Listed below are 17 crystals that contain indium with their volume per atom and band gap. The values were calculated in VASP 6.6.1 at the r2SCAN level.

\begin{tabular}{lrrr}
\hline
crystal & structure & volume per atom (Å³) & band gap (eV) \\
\hline
NaInF2 & R-3m & 14.8 & 0.00 \\
In2Cu3Ge & Amm2 & 16.6 & 0.00 \\
Al3In3Sb2N4 & P3m1 & 18.2 & 0.00 \\
InSb & R-3m & 28.2 & 0.00 \\
InSn & P4/mmm & 26.9 & 0.00 \\
Al2In2SbAs2P & Cmmm & 21.5 & 0.00 \\
InAuPd & half-Heusler & 20.8 & 0.00 \\
In4CuAu & I422 & 20.9 & 0.00 \\
GaInN2 & P-6m2 & 13.2 & 0.26 \\
In2Ag2TeSe3 & C2 & 29.5 & 0.40 \\
In5SbP4 & I-4m2 & 27.5 & 0.43 \\
GaInBP3 & Imm2 & 18.7 & 0.65 \\
Sc6Al3InN10 & Amm2 & 10.8 & 0.76 \\
Y2InN3 & I4/mmm & 14.1 & 1.23 \\
Al8GaInP10 & Pm & 20.9 & 1.61 \\
LiInCd2Se4 & I-42m & 27.6 & 1.64 \\
LiInSe2 & I-42d & 26.3 & 2.12 \\
\hline
\end{tabular}

The volume per atom ranged from 10.8 Å³ for Sc6Al3InN10 to 29.5 Å³ for In2Ag2TeSe3. In this set of crystals, the volume per atom gave no clear indication of the band gap. For InAuPd the volume per atom was 20.8 Å³ and the band gap 0.00 eV. For Al8GaInP10 the volume per atom was almost the same, 20.9 Å³, while the band gap was clearly different, 1.61 eV. Of the crystals in the table, 4 contain nitrogen. Their volume per atom averaged 14.1 Å³, whereas the others averaged 23.1 Å³.